**Computed change in volume per atom, distance to the site's neighbours and substitution energy of point defects in crystals that contain tellurium**

Using SevenNet with SevenNet-l3i5, I obtained change in volume per atom, distance to the site's neighbours and substitution energy for 10 point defects in crystals that contain tellurium. These are listed in the table.

| crystal | crystal structure | defect | change in volume (%) | mean distance to neighbours (Å) | substitution energy (eV) |
|---|---|---|---|---|---|
| InAuTe2 | R3m | Br-doped, cell of 28 atoms | 2.79 | 3.27 | -0.09 |
| InPbTe2 | R-3m | Sn-doped, cell of 28 atoms | 0.59 | 3.19 | -0.02 |
| KLiTe | P4/nmm | Pb-doped, +1.5% biaxial strain in the (001) plane, cell of 24 atoms | 4.64 | 3.15 | 1.69 |
| MgTe2 | Pa-3 | I-doped, cell of 24 atoms | 0.43 | 3.04 | -0.13 |
| CaTe | rock salt | S-doped, cell of 32 atoms | -1.93 | 3.03 | -0.61 |
| Mg4TeS3 | P3m1 | I-doped, cell of 32 atoms | 0.51 | 2.87 | -0.32 |
| ZnCd3Te4 | P-43m | Au-doped, cell of 32 atoms | 0.97 | 2.80 | 1.03 |
| MgCd5Te3Se3 | P3m1 | S-doped, cell of 36 atoms | -1.98 | 2.57 | -0.51 |
| ThBaTe4 | C2/m | S-doped, cell of 36 atoms | -1.04 | 2.51 | -0.34 |
| Zn2TeS | R3m | P-doped, cell of 28 atoms | -0.27 | 2.36 | 1.00 |

On the whole, a higher substitution energy goes with a larger change in volume per atom in this table. P-doped Zn2TeS and Br-doped InAuTe2 are an exception. P-doped Zn2TeS has the higher substitution energy (1.00 eV against -0.09 eV). Yet its change in volume per atom is smaller, at -0.27 % against 2.79 %. The mean substitution energy is -0.32 eV for the 3 crystals that contain magnesium and 0.38 eV for those that do not.

The defects are neutral, and their energies are for atoms exchanged with the pure elements.